The following table contains the band gaps of 12 crystals of space group R-3m. These values were obtained by calculation with PBE, run in FLEUR MaX-R8.1. Relaxation of the crystal structures had been carried out beforehand with r2SCAN. No calculation was needed for the mean atomic mass, which was derived from the formula of each crystal.

| crystal | mean atomic mass (u) | band gap (eV) |
|---|---|---|
| CsMgBr3 | 79 | 3.7 |
| La4Hf3TiO14 | 62 | 3.3 |
| B6Sb | 27 | 2.0 |
| Cs2O | 94 | 1.0 |
| NaAsSe2 | 64 | 0.8 |
| TlBiTe2 | 167 | 0.4 |
| MgZnSe2 | 62 | 0.3 |
| GeSnTe2 | 112 | 0.2 |
| Ti2CN | 30 | 0.0 |
| InAg | 111 | 0.0 |
| Rh3Ge2Se2 | 87 | 0.0 |
| AlRu | 64 | 0.0 |

Across these crystals, the band gap varied without any evident pattern with respect to the mean atomic mass.